Values of outward shift of the neighbours and maximum shift of a host atom were calculated for 8 selenium vacancies using LDA in VASP and are tabulated here.

```
crystal   crystal structure                                                defect  mean outward shift of neighbours (Å)  max. shift of a host atom (Å)
LaSe              rock salt                          Se vacancy, cell of 31 atoms                                   0.0                          0.026
GeSeS                     –                   Se vacancy, sheet, cell of 35 atoms                                   0.3                          0.256
MgHgSe2                P3m1  Se vacancy (next to 3 Hg and 1 Mg), cell of 35 atoms                                  -0.2                          1.310
Mg4Se3S                 R3m            Se vacancy (site 2 of 3), cell of 31 atoms                                  -0.2                          0.325
SrSe              rock salt                          Se vacancy, cell of 31 atoms                                   0.0                          0.008
Pb4Te3Se               R-3m                          Se vacancy, cell of 31 atoms                                  -0.1                          0.097
TlBiTeSe                R3m                          Se vacancy, cell of 27 atoms                                  -0.1                          0.190
CdSe               wurtzite                          Se vacancy, cell of 35 atoms                                  -0.5                          0.891
```

The outward shift of the neighbours mostly decreases as the maximum shift of a host atom increases, with some exceptions. The Se vacancy in GeSeS is an exception to this: its maximum shift of a host atom is larger than that of the Se vacancy in Pb4Te3Se (0.256 Å against 0.097 Å), yet its outward shift of the neighbours is larger (0.3 Å against -0.1 Å).